Calculated estimated Vickers hardness, longitudinal speed of sound and Poisson's ratio for crystals that contain nitrogen

Listed here are 12 crystals that contain nitrogen together with their estimated Vickers hardness, longitudinal speed of sound and Poisson's ratio, which were obtained from PBE calculations in the unnamed code.

| crystal | structure | estimated Vickers hardness (GPa) | longitudinal speed of sound (km/s) | Poisson's ratio |
|---|---|---|---|---|
| GaIn3N4 | P-43m | 9.13 | 5.694 | 0.3009 |
| Ga6P5N | P31m | 8.30 | 6.110 | 0.2370 |
| AlIn2N3 | Cm | 10.41 | 6.305 | 0.2911 |
| AlGaPN | Pmm2 | 9.84 | 7.259 | 0.2580 |
| Ge3N4 | P6_3/m | 11.90 | 7.399 | 0.3035 |
| Al3GaIn2N6 | P1 | 13.86 | 7.436 | 0.2651 |
| AlGa5N6 | Cm | 16.08 | 7.607 | 0.2484 |
| Al2InN3 | Cmc2_1 | 14.34 | 7.840 | 0.2623 |
| Si4GeSnN8 | Pm | 12.59 | 8.570 | 0.3106 |
| AlN | wurtzite | 18.19 | 10.519 | 0.2418 |
| B6P5N | P31m | 26.46 | 11.707 | 0.1348 |
| Si3N4 | Fd-3m | 37.41 | 12.579 | 0.1707 |

Moving to entries with a higher estimated Vickers hardness, one usually finds that the longitudinal speed of sound is higher as well. Compared with Si4GeSnN8, AlGa5N6 has a higher estimated Vickers hardness (16.08 GPa vs. 12.59 GPa) and still a lower longitudinal speed of sound (7.607 km/s vs. 8.570 km/s), contrary to the trend.

Among these crystals, Si3N4 has the highest estimated Vickers hardness, 37.41 GPa, and Ga6P5N the lowest estimated Vickers hardness, 8.30 GPa. The 5 crystals that contain gallium have a mean estimated Vickers hardness of 11.44 GPa, compared with 18.76 GPa for the rest.